Calculations with PBE in VASP 6.6.1 gave the density of states near the Fermi level and work function shown here. The set covers 6 films that contain lutetium. Relaxation of the structures preceded these runs and used PBEsol.

```
crystal                crystal structure                     film  DOS within 0.2 eV of the Fermi level (states/eV per atom)  work function (eV)
LaLu(11-20)                            –  11 Å, La at the surface                                                      1.705                2.86
LuAlNiRe(110)                      F-43m                    4.4 Å                                                      0.933                3.05
La2Lu3Sc(11-20)                        –  11 Å, Sc at the surface                                                      1.862                3.23
LuTi2Ge2Sb(100)                        –   7 Å, Lu at the surface                                                      0.809                3.27
La3Lu2Pt10Si5Ge5(010)                  –  11 Å, Lu at the surface                                                      0.503                4.40
LuOs2Si2(100)                     I4/mmm                    8.2 Å                                                      0.843                4.59
```

Top of the range in density of states near the Fermi level: La2Lu3Sc(11-20), 1.862 states/eV per atom. Bottom: La3Lu2Pt10Si5Ge5(010), 0.503 states/eV per atom. In most cases, where the density of states near the Fermi level is higher, the work function is smaller. La2Lu3Sc(11-20) goes against this. Its density of states near the Fermi level is higher than that of LaLu(11-20) (1.862 states/eV per atom against 1.705 states/eV per atom). Yet its work function is larger (3.23 eV against 2.86 eV). Group 1: the 3 crystals that contain lanthanum, mean density of states near the Fermi level 1.357 states/eV per atom. Group 2: all others, mean density of states near the Fermi level 0.862 states/eV per atom.